Young's modulus and lattice parameter c for a set of crystals of space group R-3c

For 15 crystals of space group R-3c we computed the Young's modulus and lattice parameter c at the r2SCAN level in the unnamed code. The results are given in the following table.

\begin{tabular}{lrr}
\hline
crystal & Young's modulus (GPa) & c (Å) \\
\hline
Sc2O3 & 231.7 & 14.22 \\
Ga2S3 & 88.7 & 16.67 \\
AlBO3 & 375.0 & 13.75 \\
GaBO3 & 297.4 & 14.20 \\
In2O3 & 182.1 & 14.56 \\
MnCO3 & 124.9 & 15.55 \\
CdCO3 & 97.4 & 16.29 \\
Ni2CuSn3 & 128.0 & 15.11 \\
Al2O3 & 407.6 & 13.00 \\
AlInO3 & 211.4 & 12.84 \\
Rh2O3 & 293.8 & 13.88 \\
Ga2O3 & 271.3 & 13.44 \\
Y2O3 & 174.2 & 15.07 \\
TaAgO3 & 210.5 & 13.77 \\
In2S3 & 74.5 & 17.73 \\
\hline
\end{tabular}

Broadly speaking, the crystals whose Young's modulus is higher are the ones whose lattice parameter c is smaller. For GaBO3 against AlInO3 it works the other way: the higher Young's modulus belongs to GaBO3 (297.4 GPa against 211.4 GPa), but the lattice parameter c of GaBO3 is larger (14.20 Å against 12.84 Å). Of all the crystals listed, Al2O3 has the highest Young's modulus at 407.6 GPa, while In2S3 has the lowest at 74.5 GPa.